## Calculated maximum shift of a host atom and outward shift of the neighbours of silicon vacancies

For 6 silicon vacancies, the table gives maximum shift of a host atom and outward shift of the neighbours as calculated with LDA in VASP.

| crystal | crystal structure | defect | max. shift of a host atom (Å) | mean outward shift of neighbours (Å) |
|---|---|---|---|---|
| Si5Sn | P-1 | Si vacancy (site 5 of 5), cell of 23 atoms | 2.194 | -0.58 |
| SiGe | wurtzite | Si vacancy, cell of 35 atoms | 0.299 | -0.22 |
| SiO2 | P3_121 | Si vacancy, cell of 26 atoms | 0.696 | -0.19 |
| Si14GeSn | P-42m | Si vacancy (site 5 of 5), cell of 31 atoms | 0.206 | -0.19 |
| ZrBeSi | Cmcm | Si vacancy, +0.75% biaxial strain in the (10-10) plane, cell of 23 atoms | 0.175 | -0.12 |
| CoSi2 | fluorite | Si vacancy, cell of 47 atoms | 0.108 | -0.11 |

In most cases, the maximum shift of a host atom is smaller where the outward shift of the neighbours is larger. Compare the Si vacancy in SiO2 with the Si vacancy in SiGe: the Si vacancy in SiO2 has the larger outward shift of the neighbours, -0.19 Å against -0.22 Å, and still its maximum shift of a host atom (0.696 Å) is larger than that of the Si vacancy in SiGe (0.299 Å). With 2.194 Å, the Si vacancy in Si5Sn has the largest maximum shift of a host atom in the table, while the Si vacancy in CoSi2 has the smallest, 0.108 Å.